The table lists densities for 6 crystals of space group I4/mmm that contain indium, calculated with PBEsol in ABINIT. The column for mean atomic mass is taken from the formula, not from the calculations.

| crystal | density (g/cm³) | mean atomic mass (u) |
|---|---|---|
| Al3In | 4.351 | 48.94 |
| Sc2InN3 | 5.848 | 41.13 |
| InO | 6.001 | 65.41 |
| Ti2In | 6.428 | 70.18 |
| AlIn3 | 6.547 | 92.86 |
| In | 7.458 | 114.82 |

The highest density in the table belongs to In, at 7.458 g/cm³. At the other end is Al3In, with 4.351 g/cm³. In most pairs, the crystal with the higher mean atomic mass also has the higher density. The tendency does not hold for Al3In and Sc2InN3. The mean atomic mass of Al3In is higher, at 48.94 u against 41.13 u, but its density is lower: 4.351 g/cm³ against 5.848 g/cm³. Al3In has heavier atoms than Sc2InN3, yet it is less dense. Each atom takes up 18.7 Å³, against 11.7 Å³ for Sc2InN3, and that accounts for the difference.